Calculated values of the surface energy and band gap are reported here for 18 films that contain oxygen. All calculations used PBE as implemented in the unnamed plane-wave code.

```
crystal            crystal structure    film  surface energy (J/m²)  band gap (eV)
SiO2(001)                   P4_2/mnm   4.0 Å                  2.815           1.96
GeO2(001)                     rutile   8.7 Å                  1.851           0.49
HfO2(100)                     Pca2_1  10.6 Å                  1.146           4.13
SnSiO4(010)                     Cmmm   9.8 Å                  1.136           1.25
MgZn2O3(11-20)                  P3m1   6.5 Å                  1.001           1.82
Ca4P2O(100)                   I4/mmm   6.8 Å                  0.961           0.00
La2AlFeO6(11-20)                 R-3   8.3 Å                  0.890           0.30
ZrSO(100)                     P4/nmm   9.0 Å                  0.732           1.60
VMnO4(100)                    Pmn2_1   7.2 Å                  0.731           0.00
SiGeO4(100)                     Cmmm   6.1 Å                  0.728           3.09
MgZn3Cd2O6(10-10)               P31m  10.2 Å                  0.719           1.12
LaAgO2(11-20)               P6_3/mmc   5.8 Å                  0.688           2.08
TaNbO5(010)                   P2_1/m   7.7 Å                  0.587           2.52
NaNbO3(10-11)                    R-3   8.9 Å                  0.567           3.82
TiO2(001)                     P2_1/c   7.5 Å                  0.503           2.84
AlInCu2O4(10-10)               P-3m1   8.1 Å                  0.482           0.38
SrEuO2(110)                   P4/mmm   5.1 Å                  0.426           0.00
BaAu2PbO4(010)                  C2/m   9.5 Å                  0.295           0.00
```

With surface energy values of 0.731 J/m² and 0.728 J/m², VMnO4(100) and SiGeO4(100) are close in this respect. Their band gap, however, is 0.00 eV and 3.09 eV respectively. Within this set, the band gap shows no consistent dependence on the surface energy.